## The mean nearest-neighbour distance and in-plane Young's modulus of sheets that contain selenium

This table gives 13 sheets that contain selenium and their mean nearest-neighbour distance and in-plane Young's modulus. All values come from PBE calculations run in VASP.

| crystal | mean nearest-neighbour distance (Å) | in-plane Young's modulus (N/m) |
|---|---|---|
| GeSnSe4 | 2.6290 | 60 |
| V2TeSe3 | 2.5362 | 69 |
| HfSe2 | 2.6848 | 67 |
| W2TeSe3 | 2.5798 | 107 |
| VTeSe | 2.5743 | 65 |
| ScAsTeSe2 | 2.7064 | 67 |
| Ge2SeS | 2.4680 | 22 |
| TiGeSe2S2 | 2.4749 | 59 |
| GaAgSeS | 2.4691 | 21 |
| TiSe2 | 2.5647 | 58 |
| NbSeS | 2.5233 | 85 |
| NbWSeS3 | 2.4537 | 109 |
| In2SeS | 2.6168 | 49 |

Of the crystals in the table, ScAsTeSe2 has the largest mean nearest-neighbour distance, at 2.7064 Å. NbWSeS3 has the smallest, at 2.4537 Å. The in-plane Young's modulus does not follow the mean nearest-neighbour distance in any clear way here.